Below are the maximum shift of a host atom, defect formation energy, maximum atomic spin moment and outward shift of the neighbours for 14 point defects in crystals that contain chromium. All values were calculated with PBEsol using VASP 6.6.1.

```
crystal	crystal structure	defect	max. shift of a host atom (Å)	defect formation energy (eV)	max. spin moment of an atom (μB)	mean outward shift of neighbours (Å)
Cr2NiO4	spinel	Cr-on-Ni antisite, cell of 28 atoms	0.028	-0.6	2.850	-0.03
Cr2CoO4	spinel	Cr-on-Co antisite, cell of 28 atoms	0.031	-1.1	3.173	-0.01
Ti3CrN4	P4/mmm	Cr-on-Ti antisite (site 2 of 2), cell of 32 atoms	0.043	2.8	2.111	-0.01
CrMoN2	Pmm2	Cr-on-Mo antisite, cell of 32 atoms	0.048	-0.4	0.003	-0.04
CrCuS2	R3m	Cr-on-Cu antisite, cell of 28 atoms	0.056	0.7	3.043	0.00
MgCr2O4	I4_1/amd	Mg vacancy, cell of 27 atoms	0.083	5.0	2.590	0.08
NaCrO2	R-3m	Na vacancy, cell of 27 atoms	0.089	1.4	2.774	0.05
VCr2O4	spinel	V vacancy, cell of 27 atoms	0.133	-0.1	2.909	0.13
MnCr2O4	I4_1md	Mn-on-Cr antisite, cell of 28 atoms	0.166	1.0	4.195	0.03
TiCrC2	R-3m	Ti vacancy, cell of 27 atoms	0.176	5.7	0.003	-0.02
CrFeO3	R32	Fe vacancy, cell of 39 atoms	0.247	2.1	3.556	0.10
CrWO4	P-42_1m	W vacancy, cell of 23 atoms	0.251	4.7	2.273	0.10
MnCrO4	Cmmm	Mn vacancy, cell of 23 atoms	0.268	6.3	2.440	0.21
CuCrO2	C2/m	O vacancy, cell of 31 atoms	0.290	4.6	2.676	-0.12
```

Of all the crystals listed, the O vacancy in CuCrO2 has the largest maximum shift of a host atom (0.290 Å) and the Cr-on-Ni antisite in Cr2NiO4 the smallest (0.028 Å). On the whole, the maximum shift of a host atom is larger where the defect formation energy is higher. Against this tendency, the Cr-on-Ti antisite in Ti3CrN4 has a higher defect formation energy than the V vacancy in VCr2O4 (2.8 eV against -0.1 eV) and still a smaller maximum shift of a host atom (0.043 Å against 0.133 Å).

Defect energies in this section assume neutral defects and atoms exchanged with the pure elements.